The 16 films that contain titanium in the table are listed with their work function and density of states near the Fermi level. These were obtained from calculations with PW91 in GPAW 26.7.0. The geometries come from an earlier relaxation with PBEsol.

| crystal | crystal structure | film | work function (eV) | DOS within 0.2 eV of the Fermi level (states/eV per atom) |
|---|---|---|---|---|
| TiSi(100) | – | 10 Å, Si at the surface | 2.981 | 0.564 |
| Ti7S5O2(11-20) | – | 11 Å, O at the surface | 3.083 | 0.514 |
| Ti3AlSi2(100) | – | 10 Å, Al at the surface | 3.347 | 0.686 |
| TiS(11-20) | – | 11 Å, S at the surface | 3.602 | 0.785 |
| TiNiSi2(001) | – | 10 Å, Ti at the surface | 3.609 | 0.660 |
| ZrTiN2(11-20) | P-6m2 | 9.1 Å | 3.632 | 0.531 |
| Ti7Te2S5(11-20) | – | 11 Å, Te at the surface | 3.708 | 0.731 |
| Ti7Se2S5(11-20) | – | 11 Å, Se at the surface | 3.769 | 0.548 |
| Ti3VSi2(100) | – | 10 Å, V at the surface | 3.896 | 1.020 |
| TiSi2(100) | Fddd | 3.6 Å | 3.925 | 0.637 |
| ZrTiSi2(010) | Pmc2_1 | 5.1 Å | 3.947 | 1.174 |
| Hf2TiNi3(010) | – | 15 Å, Ti at the surface | 4.017 | 0.922 |
| HfTiSi2Ge2(100) | C2 | 8.7 Å | 4.089 | 0.458 |
| Ti2WSi6(100) | C2/m | 8.1 Å | 4.218 | 0.468 |
| Ti2CuAu(110) | P4mm | 9.0 Å | 4.411 | 0.848 |
| TiRuO4(110) | I4_1md | 9.3 Å | 6.512 | 0.575 |

No clear connection between the density of states near the Fermi level and the work function can be seen here. Highest value of work function: TiRuO4(110), 6.512 eV. Lowest value: TiSi(100), 2.981 eV.